# Point defects in crystals that contain chlorine: maximum atomic spin moment and maximum gap near the Fermi level

VASP calculations with MS2 gave the maximum atomic spin moment and maximum gap near the Fermi level of the 6 point defects in crystals that contain chlorine in the table. Relaxation of the structures had been done earlier, with PBEsol.

```
crystal    crystal structure                             defect  max. spin moment of an atom (μB)  max. gap near the Fermi level (eV)
Rb2CdCl4              I4/mmm       Cd vacancy, cell of 34 atoms                              0.22                                 3.9
CaH2CClO3               C2/m  Li interstitial, cell of 33 atoms                              0.17                                 3.2
LaB2ClO4                 P-1          N-doped, cell of 32 atoms                              0.57                                 3.1
LiBiCl6                  R-3         Zn-doped, cell of 32 atoms                              0.04                                 2.9
CsICl2                  R-3m          S-doped, cell of 32 atoms                              0.42                                 2.1
Cs6BrCl5                Cmmm                             10% Se                              0.50                                 3.7
```

The largest maximum gap near the Fermi level belongs to the Cd vacancy in Rb2CdCl4, at 3.9 eV, and the smallest maximum gap near the Fermi level to S-doped CsICl2, at 2.1 eV. No pattern connecting maximum atomic spin moment and maximum gap near the Fermi level emerges from this table.